# Crystals that contain silicon: bulk modulus, shear modulus and Poisson's ratio

We calculated the bulk modulus, shear modulus and Poisson's ratio of 7 crystals that contain silicon. The method was PBEsol. The calculations ran in the unnamed code. The mean atomic mass was not calculated. It is taken from the formula.

| crystal | bulk modulus (GPa) | mean atomic mass (u) | shear modulus (GPa) | Poisson's ratio |
|---|---|---|---|---|
| Ti4Al3Si5 (Cm) | 128.56 | 34.4 | 100.20 | 0.191 |
| HfNbSi (Ima2) | 173.58 | 99.8 | 118.13 | 0.223 |
| SiGe3Sn2 (Imm2) | 59.63 | 80.6 | 37.24 | 0.241 |
| Ru8SiGe7 (R3) | 200.24 | 84.1 | 91.36 | 0.302 |
| Ti4Pt4SiGe3 (P-43m) | 170.36 | 101.5 | 66.69 | 0.327 |
| CuAgHgSiTe4 (I-4) | 52.34 | 113.8 | 18.28 | 0.344 |
| NbSi2 (P6/mmm) | 166.52 | 49.7 | 48.96 | 0.366 |

Crystals with a higher Poisson's ratio mostly have a lower shear modulus. The tendency does not hold for Ti4Pt4SiGe3 and SiGe3Sn2. The Poisson's ratio of Ti4Pt4SiGe3 is 0.327, that of SiGe3Sn2 is 0.241. The shear modulus of Ti4Pt4SiGe3 is 66.69 GPa, that of SiGe3Sn2 is 37.24 GPa, so it is higher for Ti4Pt4SiGe3. The highest Poisson's ratio in the table belongs to NbSi2, at 0.366. The lowest belongs to Ti4Al3Si5, at 0.191.